Using Quantum ESPRESSO 7.5, I obtained the density of states near the Fermi level and Fermi velocity of 9 crystals of two elements at the BLYP level. These calculated values are listed in the table. The crystal structures were relaxed beforehand with PBE.

| crystal | DOS within 0.2 eV of the Fermi level (states/eV per atom) | mean Fermi velocity (×10⁵ m/s) |
|---|---|---|
| SnP (I4mm) | 0.26 | 12.880 |
| Cu2Pt (CdI2 type) | 0.37 | 8.182 |
| TiN (rock salt) | 0.44 | 6.780 |
| TiAl3 (I4/mmm) | 0.46 | 4.429 |
| CdAs (rock salt) | 0.61 | 8.496 |
| Ni2H (R-3m) | 1.15 | 2.146 |
| TiAl (WC type) | 1.30 | 2.788 |
| CrCo3 (R-3m) | 1.42 | 2.659 |
| CrNi3 (R-3m) | 1.54 | 2.398 |

The calculated Fermi velocity is lowest for Ni2H, with 2.146 ×10⁵ m/s, and highest for SnP, with 12.880 ×10⁵ m/s. As a rule, though not without exception, a crystal with a higher density of states near the Fermi level has a lower Fermi velocity here. The trend breaks down for CdAs relative to TiN. Its density of states near the Fermi level is higher, at 0.61 states/eV per atom against 0.44 states/eV per atom, but its Fermi velocity is higher, at 8.496 ×10⁵ m/s against 6.780 ×10⁵ m/s.